### The band gaps of crystals that contain scandium

We calculated the band gaps of 8 crystals that contain scandium. The calculations used PW91 and were run in FLEUR MaX-R8.1. These calculations start from structures relaxed with a different method, PBEsol. The calculations do not give the mean atomic mass. It is derived from the formula of each crystal.

| crystal | mean atomic mass (u) | band gap (eV) |
|---|---|---|
| LuScO3 (P3m1) | 54 | 3.594 |
| ScAlInN3 (Imm2) | 38 | 1.939 |
| Sc2AlInN4 (P2/m) | 36 | 1.442 |
| ScInCu2O4 (C2/m) | 44 | 1.211 |
| ScAl2GaN4 (P4mm) | 28 | 0.769 |
| Sc4InN5 (R-3m) | 36 | 0.478 |
| Sc3AlN4 (R-3m) | 27 | 0.241 |
| YSc4N5 (C2/m) | 34 | 0.000 |

Of all crystals in the table, LuScO3 has the largest band gap and YSc4N5 the smallest. In general, a higher mean atomic mass goes with a larger band gap. Compare ScInCu2O4 with ScAlInN3. The mean atomic mass is 44 u for ScInCu2O4 and 38 u for ScAlInN3. The band gap is 1.211 eV for ScInCu2O4 and 1.939 eV for ScAlInN3, so it is smaller for the crystal with the higher mean atomic mass.